**Computed values of lattice parameter c and density for crystals of space group P4_2/mmc that contain sulfur**

Calculations with r2SCAN in VASP gave the lattice parameter c and density of 6 crystals of space group P4_2/mmc that contain sulfur, which are collected in this table. The mean atomic mass was obtained from the formula of each crystal, not from the calculations.

| crystal | c (Å) | density (g/cm³) | mean atomic mass (u) |
|---|---|---|---|
| PdS | 6.16 | 6.1 | 69.2 |
| SnS | 7.85 | 4.8 | 75.4 |
| CuS | 6.01 | 4.5 | 47.8 |
| PtS | 6.11 | 10.1 | 113.6 |
| PbS | 7.91 | 6.1 | 119.6 |
| NiS | 5.76 | 4.8 | 45.4 |

The density ranged from 4.5 g/cm³ for CuS to 10.1 g/cm³ for PtS. The density tended to follow the mean atomic mass. Crystals whose mean atomic mass was higher generally showed a higher density.

The tendency did not hold for SnS and PdS. SnS had a mean atomic mass of 75.4 u and a density of 4.8 g/cm³, while PdS had 69.2 u and 6.1 g/cm³, so the higher mean atomic mass came with the lower density. SnS was less dense than PdS despite its heavier atoms. Its volume per atom of 26.335 Å³, against 18.840 Å³ for PdS, accounted for this. The density increased at every step down the group in the series NiS 4.8 g/cm³, PdS 6.1 g/cm³, PtS 10.1 g/cm³.